**Maximum atomic spin moment and band gap on the k-point mesh for a set of crystals of four elements**

The maximum atomic spin moment and band gap on the k-point mesh of 16 crystals of four elements are listed below. They were computed with VASP 6.6.1, using r2SCAN. The crystal structures had been relaxed with PBE+U before these calculations. Zero stands for any gap under 0.1 eV. The mean atomic mass follows directly from the formula. No calculation is needed for it.

```json
[
  {"crystal": "Na2CoNiF6", "structure": "C2", "max. spin moment of an atom (μB)": 2.77, "gap on the k-point mesh (eV)": 1.37, "mean atomic mass (u)": 27.76},
  {"crystal": "Li2MnOF3", "structure": "C2/m", "max. spin moment of an atom (μB)": 3.79, "gap on the k-point mesh (eV)": 1.72, "mean atomic mass (u)": 20.26},
  {"crystal": "Sr3TaCoO7", "structure": "Aea2", "max. spin moment of an atom (μB)": 2.88, "gap on the k-point mesh (eV)": 0.82, "mean atomic mass (u)": 51.23},
  {"crystal": "CdCo2GeO5", "structure": "P4/nmm", "max. spin moment of an atom (μB)": 2.69, "gap on the k-point mesh (eV)": 1.10, "mean atomic mass (u)": 42.54},
  {"crystal": "Li2InCoF7", "structure": "Ima2", "max. spin moment of an atom (μB)": 2.75, "gap on the k-point mesh (eV)": 1.50, "mean atomic mass (u)": 29.15},
  {"crystal": "K2CrSiO5", "structure": "Pmmn", "max. spin moment of an atom (μB)": 2.02, "gap on the k-point mesh (eV)": 0.59, "mean atomic mass (u)": 26.47},
  {"crystal": "LiFe2P2O8", "structure": "Cm", "max. spin moment of an atom (μB)": 4.08, "gap on the k-point mesh (eV)": 0.30, "mean atomic mass (u)": 23.74},
  {"crystal": "Fe2Co2Ru2O9", "structure": "P-3c1", "max. spin moment of an atom (μB)": 3.94, "gap on the k-point mesh (eV)": 0.00, "mean atomic mass (u)": 38.38},
  {"crystal": "Na2InFeF7", "structure": "Imma", "max. spin moment of an atom (μB)": 3.68, "gap on the k-point mesh (eV)": 0.35, "mean atomic mass (u)": 31.78},
  {"crystal": "Ta2MnCdO7", "structure": "Ima2", "max. spin moment of an atom (μB)": 4.59, "gap on the k-point mesh (eV)": 1.85, "mean atomic mass (u)": 58.29},
  {"crystal": "KCr3As5O19", "structure": "Cm", "max. spin moment of an atom (μB)": 2.24, "gap on the k-point mesh (eV)": 0.14, "mean atomic mass (u)": 31.20},
  {"crystal": "Ba2NaNi3O6", "structure": "Fmmm", "max. spin moment of an atom (μB)": 0.52, "gap on the k-point mesh (eV)": 0.00, "mean atomic mass (u)": 47.48},
  {"crystal": "CoSeO4F", "structure": "C2/c", "max. spin moment of an atom (μB)": 3.09, "gap on the k-point mesh (eV)": 0.78, "mean atomic mass (u)": 31.56},
  {"crystal": "CsCoBO3", "structure": "P2_12_12_1", "max. spin moment of an atom (μB)": 2.66, "gap on the k-point mesh (eV)": 1.77, "mean atomic mass (u)": 41.77},
  {"crystal": "Mg2MnCr2O8", "structure": "Pmn2_1", "max. spin moment of an atom (μB)": 2.96, "gap on the k-point mesh (eV)": 0.00, "mean atomic mass (u)": 25.81},
  {"crystal": "Ba3CoIrO6", "structure": "C2/c", "max. spin moment of an atom (μB)": 2.71, "gap on the k-point mesh (eV)": 0.32, "mean atomic mass (u)": 69.01}
]
```

In this table, the band gap on the k-point mesh and the maximum atomic spin moment show no clear relation. The mean band gap on the k-point mesh is 0.22 eV for the 3 crystals that contain iron. It is 0.92 eV for the remaining crystals.